## Lattice parameter a and density of crystals of space group P-43m that contain phosphorus

What follows are calculated lattice parameter a and density for 10 crystals of space group P-43m that contain phosphorus. I did the calculations in SIESTA 5.4.2 at the PBE+D3 level. The mean atomic mass I list is simply worked out from the formula of each crystal.

| crystal | a (Å) | density (g/cm³) | mean atomic mass (u) |
|---|---|---|---|
| Al4PN3 | 4.6759 | 2.94 | 23 |
| Al3GaP4 | 5.5017 | 2.74 | 34 |
| Ga4AsP3 | 5.5613 | 4.31 | 56 |
| In3BP4 | 5.5967 | 4.54 | 60 |
| AlIn3P4 | 5.8315 | 4.15 | 62 |
| In4PN3 | 5.2838 | 5.99 | 67 |
| Ga4As3P | 5.6779 | 4.85 | 67 |
| GaIn3P4 | 5.8410 | 4.48 | 67 |
| In4SbP3 | 6.1145 | 4.90 | 84 |
| In4As3P | 6.1039 | 5.22 | 89 |

As far as I can see, density and mean atomic mass tend to rise together here. I'd point out In4PN3 and In4SbP3 as a counterexample. In4PN3 has a density of 5.99 g/cm³ and In4SbP3 one of 4.90 g/cm³, while their mean atomic masses are 67 u and 84 u, so the mean atomic mass of In4PN3 is lower. For In4SbP3 the volume per atom is 28.575 Å³, against 18.439 Å³ for In4PN3. That is what makes In4SbP3 less dense, even with its heavier atoms. I get the highest density for In4PN3 (5.99 g/cm³) and the lowest density for Al3GaP4 (2.74 g/cm³). Among the 3 crystals that contain aluminium, the mean density is 3.28 g/cm³, compared with 4.90 g/cm³ for the remaining ones.